What follows is a table of 7 films with (001) faces. The electron affinity, ionisation energy and minimum direct gap given for each were calculated in VASP 6.6.1 with optB86b-vdW. The crystal structures had been relaxed beforehand with another method, r2SCAN.

```
crystal	crystal structure	film	electron affinity (eV)	ionisation energy (eV)	minimum direct gap (eV)
Ta2O5(001)	C2/c	5.4 Å	4.936	7.66	2.811
BiVO4(001)	I4_1/a	11.6 Å	5.174	7.37	2.213
SrWO4(001)	I4_1/a	11.8 Å	3.066	7.34	4.270
TaInO4(001)	P2/c	10.3 Å	4.149	6.90	2.752
TiO2(001)	Pnma	18.0 Å	4.180	6.76	2.723
PbF2(001)	P4_12_12	6.0 Å	2.043	6.15	4.284
BaO2(001)	I4/mmm	6.8 Å	1.960	4.57	2.625
```

On the whole, the ionisation energy is higher where the electron affinity is larger. This is a tendency, not a strict law. One departure from the rule is found in TiO2(001), whose electron affinity of 4.180 eV is larger than the 3.066 eV of SrWO4(001), while its ionisation energy of 6.76 eV is lower than the 7.34 eV of SrWO4(001). Of all the crystals in the table, BiVO4(001) has the largest electron affinity, 5.174 eV, and BaO2(001) the smallest, 1.960 eV.